Here are calculated densities of states near the Fermi level for 9 crystals of space group I4mm. The calculations were done with LDA in Quantum ESPRESSO. All structures come from an earlier relaxation with PBEsol. The mean atomic mass column comes from the chemical formula alone.

\begin{tabular}{lrr}
\hline
crystal & mean atomic mass (u) & DOS within 0.2 eV of the Fermi level (states/eV per atom) \\
\hline
Ni6SbS2 & 59.78 & 0.80 \\
ZrHfTiN3 & 59.93 & 0.35 \\
WSiGe & 94.85 & 0.17 \\
Ni6SbTe2 & 81.01 & 0.71 \\
Ni6SbSe2 & 70.21 & 0.81 \\
RuWO5 & 52.13 & 0.73 \\
Al3NiCu & 40.64 & 0.41 \\
TaNbSe5 & 95.53 & 0.53 \\
BaNi2AsP & 72.12 & 0.75 \\
\hline
\end{tabular}

The highest density of states near the Fermi level in the table belongs to Ni6SbSe2 (0.81 states/eV per atom), the lowest to WSiGe (0.17 states/eV per atom). I see no clear relation between density of states near the Fermi level and mean atomic mass in this table. Down the group there is no simple trend in density of states near the Fermi level: Ni6SbS2 0.80 states/eV per atom, Ni6SbSe2 0.81 states/eV per atom, Ni6SbTe2 0.71 states/eV per atom.